### Single layers compared by maximum atomic spin moment, mean nearest-neighbour distance, work function and density of states near the Fermi level

The table below lists the maximum atomic spin moment, mean nearest-neighbour distance, work function and density of states near the Fermi level of 9 single layers, as calculated with r2SCAN in the unnamed plane-wave code.

| crystal | max. spin moment of an atom (μB) | mean nearest-neighbour distance (Å) | work function (eV) | DOS within 0.2 eV of the Fermi level (states/eV per atom) |
|---|---|---|---|---|
| CoPd5Br2 | 2.5 | 2.68 | 5.42 | 0.8 |
| VSnS4 | 1.1 | 2.44 | 6.40 | 0.2 |
| HfVS4 | 1.2 | 2.43 | 6.24 | 0.3 |
| TiNbS4 | 0.4 | 2.46 | 6.36 | 0.2 |
| CoPd5Cl2 | 2.5 | 2.61 | 5.89 | 0.7 |
| CoPd5I2 | 2.5 | 2.71 | 4.68 | 0.8 |
| MnPTe3 | 4.5 | 2.50 | 4.77 | 0.1 |
| ZrVS4 | 1.1 | 2.43 | 6.30 | 0.3 |
| VWTe4 | 1.3 | 2.72 | 5.09 | 0.3 |

For most pairs of crystals in the table, the one with the larger work function has the smaller maximum atomic spin moment. An exception is CoPd5Cl2 compared with VWTe4: its work function is larger, 5.89 eV against 5.09 eV, yet its maximum atomic spin moment, 2.5 μB, is larger than the 1.3 μB of VWTe4.

The maximum atomic spin moment ranges from 0.4 μB for TiNbS4 to 4.5 μB for MnPTe3. Separating the 4 crystals that contain sulfur from the others gives mean maximum atomic spin moment values of 1.0 μB and 2.7 μB respectively.